Change in volume per atom, distance to the site's neighbours, maximum gap near the Fermi level and maximum atomic spin moment of selenium-doped crystals

The following table covers 8 selenium-doped crystals and gives their change in volume per atom, distance to the site's neighbours, maximum gap near the Fermi level and maximum atomic spin moment as calculated with r2SCAN+rVV10 in the unnamed plane-wave code.

| crystal | crystal structure | defect | change in volume (%) | mean distance to neighbours (Å) | max. gap near the Fermi level (eV) | max. spin moment of an atom (μB) |
|---|---|---|---|---|---|---|
| GaN | zinc blende | Se-doped, cell of 32 atoms | 2.4 | 2.20 | 0.846 | 0.42 |
| Y2C3N6 | C2/m | Se-doped, cell of 33 atoms | 5.0 | 1.79 | 1.060 | 0.13 |
| ZnCN2 | I-42d | Se-doped, cell of 32 atoms | 5.1 | 1.92 | 1.252 | 0.17 |
| BiFeO3 | R3c | Se-doped, cell of 40 atoms | 3.4 | 2.10 | 1.293 | 3.90 |
| PbI2 | P3m1 | Se-doped, cell of 36 atoms | -1.7 | 2.91 | 2.439 | 0.30 |
| ZnAl2O4 | spinel | Se-doped, cell of 56 atoms | 2.1 | 2.16 | 2.708 | 0.37 |
| K2BrClO6 | R3m | Se-doped, cell of 40 atoms | 0.4 | 1.66 | 3.214 | 0.17 |
| LiCl | Immm | Se-doped, +1.5% biaxial strain in the (110) plane, cell of 54 atoms | 0.0 | 2.64 | 4.927 | 0.49 |

Crystals with a larger change in volume per atom mostly have a smaller maximum gap near the Fermi level. One exception is Se-doped ZnCN2 compared with Se-doped GaN. Its change in volume per atom is larger (5.1 % against 2.4 %), while its maximum gap near the Fermi level is larger (1.252 eV against 0.846 eV). Splitting the table, the 3 crystals that contain nitrogen give a mean maximum gap near the Fermi level of 1.053 eV, the remaining ones 2.916 eV. Se-doped LiCl tops the table in maximum gap near the Fermi level with 4.927 eV. Se-doped GaN sits at the bottom with 0.846 eV.